Using the unnamed code at the PBEsol level, we calculated the shortest interatomic distance and width of the top valence band of 9 crystals of three elements. The table summarizes the results. The mean atomic mass requires no calculation, as the formula determines it.

| crystal | structure | shortest distance (Å) | mean atomic mass (u) | top valence band width (eV) |
|---|---|---|---|---|
| Cs2MnCl6 | Fm-3m | 2.26 | 59 | 0.26 |
| LiNbO3 | R-3 | 1.89 | 30 | 0.32 |
| SrZrO3 | Imma | 2.09 | 45 | 0.38 |
| InHO2 | Pmn2_1 | 1.07 | 37 | 0.41 |
| InHO2 | Pnnm | 1.22 | 37 | 0.49 |
| Bi2SiO5 | Cmc2_1 | 1.62 | 66 | 0.53 |
| AlBN2 | chalcopyrite | 1.60 | 16 | 1.08 |
| TlBiS2 | R-3m | 2.83 | 119 | 2.18 |
| CsPbCl3 | cubic perovskite | 2.81 | 89 | 2.47 |

With 2.83 Å, TlBiS2 shows the largest shortest interatomic distance. InHO2 (Pmn2_1) shows the smallest, with 1.07 Å. Crystals with a larger shortest interatomic distance tend to have a higher mean atomic mass as well. The trend does not hold for SrZrO3 and Bi2SiO5. Although the shortest interatomic distance of SrZrO3 is larger (2.09 Å versus 1.62 Å), its mean atomic mass, 45 u, is lower than that of Bi2SiO5, 66 u. Although Bi2SiO5 and AlBN2 share almost the same shortest interatomic distance (1.62 Å, 1.60 Å), their mean atomic masses differ clearly, at 66 u and 16 u. Crystals that contain oxygen, 5 in number, average 1.58 Å in shortest interatomic distance, while the rest average 2.38 Å.